**Calculated substitution energy and distance to the site's neighbours of point defects in crystals that contain vanadium**

The substitution energy and distance to the site's neighbours of 9 point defects in crystals that contain vanadium were computed with HSE06. The unnamed code was used for all runs, and the table shows the results.

```
crystal	crystal structure	defect	substitution energy (eV)	mean distance to neighbours (Å)
V3Pd	Pm-3n	Nb-doped, cell of 32 atoms	0.2	2.82
V3Pt	Pm-3n	W-doped, cell of 32 atoms	0.8	2.79
VPt3	Cu3Au type	Ag-doped, cell of 32 atoms	1.1	2.78
V	bcc	Ti-doped, cell of 32 atoms	0.3	2.66
TaV2	cubic Laves	Ti-doped, cell of 24 atoms	0.9	2.58
BiVO4	I4_1/a	P-doped, cell of 24 atoms	0.2	2.57
VB2	P6/mmm	W-doped, cell of 24 atoms	2.1	2.32
CaV2O5	Pmmn	S-doped, cell of 32 atoms	3.2	2.07
MgVO3	Cmcm	S-doped, cell of 40 atoms	3.6	2.04
```

Of all crystals in the table, Nb-doped V3Pd has the largest distance to the site's neighbours and S-doped MgVO3 the smallest. As a tendency, the distance to the site's neighbours is smaller in crystals whose substitution energy is higher. Compare Ag-doped VPt3 with P-doped BiVO4. The substitution energy is 1.1 eV for Ag-doped VPt3 and 0.2 eV for P-doped BiVO4. The distance to the site's neighbours is 2.78 Å for Ag-doped VPt3 and 2.57 Å for P-doped BiVO4, so it is larger for the crystal with the higher substitution energy. The 3 crystals that contain oxygen have a mean distance to the site's neighbours of 2.23 Å. The others have a mean of 2.66 Å. The defects are neutral. Their energies are for atoms exchanged with the pure elements.